# Crystals that contain arsenic and their calculated density and volume per atom

Table 1 gives calculated values of density and volume per atom for 14 crystals that contain arsenic. The calculations used PBE and were run in CP2K 2026.2. The column of mean atomic masses is derived from the formulas, not from the calculations. Calculations of this kind do not show whether all of these crystals can be made. Some of them exist only on paper.

| crystal | density (g/cm³) | mean atomic mass (u) | volume per atom (Å³) |
|---|---|---|---|
| AlGaAsP (I2_12_12_1) | 3.8 | 50.65 | 22.33 |
| Sc3B5As8 (Pm) | 4.6 | 49.27 | 17.80 |
| In4AsP3 (I2_12_12_1) | 4.7 | 78.39 | 27.44 |
| AlGaIn2As4 (Fmm2) | 4.9 | 78.25 | 26.69 |
| AlGaIn2As4 (Cm) | 4.9 | 78.25 | 26.61 |
| GaIn5As3P3 (P31m) | 4.9 | 80.13 | 27.21 |
| GaIn2As2P (P3m1) | 4.9 | 80.03 | 26.85 |
| Ga3In2As4N (R3m) | 5.3 | 75.25 | 23.47 |
| Ga2AsN (P-4m2) | 5.5 | 57.09 | 17.29 |
| Ga3AlAs4 (Pm-3m) | 5.7 | 66.98 | 19.49 |
| Ca2AuAs (Heusler) | 6.1 | 88.01 | 24.15 |
| RuAs4 (P2_1/c) | 6.8 | 80.15 | 19.55 |
| BaSrPt2AsP (P-3m1) | 8.1 | 120.17 | 24.75 |
| TaNb3Bi2As2 (Pmm2) | 10.2 | 128.43 | 20.88 |

- Crystals with a higher density tend to have a higher mean atomic mass.
- Ga2AsN runs against this tendency when compared with In4AsP3. Its density is higher, with 5.5 g/cm³ as opposed to 4.7 g/cm³. Its mean atomic mass, however, is lower, with 57.09 u as opposed to 78.39 u.
- The lower density of In4AsP3 follows from the room its atoms occupy. Its volume per atom is 27.44 Å³, against 17.29 Å³ for Ga2AsN. The heavier atoms of In4AsP3 do not offset this.